For 6 crystals that contain magnesium, the Young's modulus, effective electron mass, Poisson's ratio and Debye temperature were calculated with N12 using VASP, and the results are gathered in the following table.

```json
[
  {"crystal": "MgHgTe2", "structure": "I-42d", "Young's modulus (GPa)": 36, "electron mass (mₑ)": 0.08, "Poisson's ratio": 0.336, "elastic Debye temperature (K)": 155.5},
  {"crystal": "CaMgInAgSe4", "structure": "I-4", "Young's modulus (GPa)": 29, "electron mass (mₑ)": 0.18, "Poisson's ratio": 0.386, "elastic Debye temperature (K)": 170.6},
  {"crystal": "Mg2InAgSe4", "structure": "I-42m", "Young's modulus (GPa)": 42, "electron mass (mₑ)": 0.14, "Poisson's ratio": 0.352, "elastic Debye temperature (K)": 206.8},
  {"crystal": "Mg2ZnCdO4", "structure": "R-3m", "Young's modulus (GPa)": 204, "electron mass (mₑ)": 0.30, "Poisson's ratio": 0.291, "elastic Debye temperature (K)": 560.1},
  {"crystal": "MgTiO3", "structure": "R3c", "Young's modulus (GPa)": 214, "electron mass (mₑ)": 2.07, "Poisson's ratio": 0.290, "elastic Debye temperature (K)": 703.1},
  {"crystal": "MgSiO3", "structure": "R3c", "Young's modulus (GPa)": 383, "electron mass (mₑ)": 0.49, "Poisson's ratio": 0.235, "elastic Debye temperature (K)": 1009.6}
]
```

Looking across the table, the Young's modulus is mostly higher where the Debye temperature is higher, even if this does not hold for every pair of crystals. CaMgInAgSe4 runs against this tendency: its Debye temperature of 170.6 K is higher than that of MgHgTe2 (155.5 K), yet its Young's modulus, 29 GPa, is lower than the 36 GPa found for MgHgTe2. For the 3 crystals that contain oxygen, the Debye temperature averages 757.6 K, whereas for the remaining crystals it averages 177.6 K.